Crystals of space group Cc: calculated band gap on the k-point mesh and net spin moment per atom

The entries of the following table give the band gap on the k-point mesh and net spin moment per atom of 7 crystals of space group Cc, as computed with r2SCAN in VASP 6.6.1. The crystal structures were not relaxed with the method used for the properties but, in a preceding step, with PBE+U. Gaps under 0.1 eV are given as zero. Of the quantities in the table, the mean atomic mass is the one that follows from the formula rather than from a calculation.

| crystal | mean atomic mass (u) | gap on the k-point mesh (eV) | net moment per atom (μB) |
|---|---|---|---|
| Rb2FeAs2O7 | 40.7 | 1.36 | 0.00 |
| Li2Mn3SnO8 | 30.4 | 0.88 | 0.00 |
| BaSrV3O9 | 37.3 | 0.75 | 0.07 |
| BaVSi3O9 | 29.8 | 0.69 | 0.07 |
| Sr3VZnO6 | 43.2 | 0.76 | 0.09 |
| Cs3Rb5MnO6 | 65.1 | 0.62 | 0.20 |
| Cr3SnPbO9 | 44.7 | 0.31 | 0.29 |

On the whole, the net spin moment per atom runs against the band gap on the k-point mesh, with crystals of larger band gap on the k-point mesh mostly showing a smaller net spin moment per atom. A counterexample is provided by Sr3VZnO6, whose band gap on the k-point mesh of 0.76 eV is larger than the 0.69 eV of BaVSi3O9, while its net spin moment per atom of 0.09 μB is larger than that of BaVSi3O9, which is 0.07 μB.